### Distance to the site's neighbours, substitution energy and change in volume per atom of point defects in crystals that contain zirconium

9 point defects in crystals that contain zirconium with their distance to the site's neighbours, substitution energy and change in volume per atom, calculated with MACE-MPA-0 in MACE.

```
crystal	crystal structure	defect	mean distance to neighbours (Å)	substitution energy (eV)	change in volume (%)
ZrHfSi2O8	I-4m2	Ge-doped, cell of 36 atoms	1.74	3.76	1.33
ZrHfN2	P-6m2	Ta-doped, cell of 36 atoms	2.25	1.29	-0.88
Zr3Co2Ni2Si5	Pmm2	Fe-doped, cell of 24 atoms	2.45	0.29	-0.22
ZrHfAs2	P-6m2	Sn-doped, cell of 32 atoms	2.91	1.41	1.15
Zr4Ni2N	Fd-3m	Ti-doped, cell of 28 atoms	2.55	0.02	-1.38
ZrHfW4	F-43m	Ti-doped, cell of 24 atoms	3.18	0.75	-0.72
ZrTi2N3	P-3m1	Hf-doped, cell of 24 atoms	2.23	-0.30	-0.32
ZrN	rock salt	H-doped, cell of 32 atoms	2.34	2.37	-0.03
ZrSiO4	I-4m2	Ti-doped, −3.6% biaxial strain in the (001) plane, cell of 30 atoms	1.86	-0.14	-1.51
```

The highest substitution energy belongs to Ge-doped ZrHfSi2O8 at 3.76 eV, the lowest substitution energy to Hf-doped ZrTi2N3 at -0.30 eV. Change in volume per atom and substitution energy tend to rise together in this table. Fe-doped Zr3Co2Ni2Si5 and Ta-doped ZrHfN2 go against this. Fe-doped Zr3Co2Ni2Si5 has the larger change in volume per atom (-0.22 % against -0.88 %) but a lower substitution energy (0.29 eV against 1.29 eV). Likewise, Hf-doped ZrTi2N3 has a larger change in volume per atom than Ti-doped Zr4Ni2N (-0.32 % against -1.38 %) but a lower substitution energy (-0.30 eV against 0.02 eV). The 4 crystals that contain hafnium have a mean substitution energy of 1.80 eV, the others 0.45 eV. Each defect is neutral, and its energy counts atoms as exchanged with the pure elements.